Crystals of space group P4: formation energy and minimum direct gap

The table below lists the formation energy and minimum direct gap of 7 crystals of space group P4, as calculated with PBEsol in VASP.

```
crystal	formation energy (eV/atom)	minimum direct gap (eV)
W3MoSe12	-0.07	0.43
W3MoS12	-0.35	0.92
CrWMoTeO12	-1.60	0.16
TaV2BiO10	-2.08	1.03
TaV2SbO10	-2.25	2.17
TaV2PO10	-2.30	1.46
TaNbV2O10	-2.62	1.75
```

The largest minimum direct gap is found for TaV2SbO10 and the smallest for CrWMoTeO12. The minimum direct gap and the formation energy tend to move in opposite directions: where the minimum direct gap is larger, the formation energy is usually lower.

Not every pair follows this pattern. For W3MoSe12 the minimum direct gap is 0.43 eV and for CrWMoTeO12 it is 0.16 eV, so W3MoSe12 has the larger minimum direct gap, yet the formation energy of W3MoSe12, −0.07 eV/atom, is higher than the −1.60 eV/atom of CrWMoTeO12. A mean minimum direct gap of 0.50 eV is found for the 3 crystals that contain molybdenum, compared with 1.60 eV for the rest.